Calculated lattice thermal conductivity at 300 K and volume per atom for crystals that contain strontium

This table covers lattice thermal conductivity at 300 K and volume per atom for 11 crystals that contain strontium. The numbers come from calculations. They were run in UPET with PET-OMat-S.

```
crystal	structure	lattice thermal conductivity at 300 K (W/(m K))	volume per atom (Å³)
SrTe	rock salt	8	38.036
SrMg2Sb2	P-3m1	5	30.827
Sr3SbN	Pm-3m	2	28.416
SrS	rock salt	11	27.852
SrMg2As2	P-3m1	6	25.546
SrCd2P2	P-3m1	3	24.364
SrZn2As2	P-3m1	4	23.049
SrBi2O6	P-31m	5	16.780
SrCa3O4	Pm-3m	8	15.129
SrSb2O6	P-31m	8	15.066
BaSrTaAlO6	F-43m	5	12.620
```

Among these crystals, SrS has the highest lattice thermal conductivity at 300 K. Sr3SbN has the lowest one. In this set, the volume per atom does not follow the lattice thermal conductivity at 300 K in any clear way.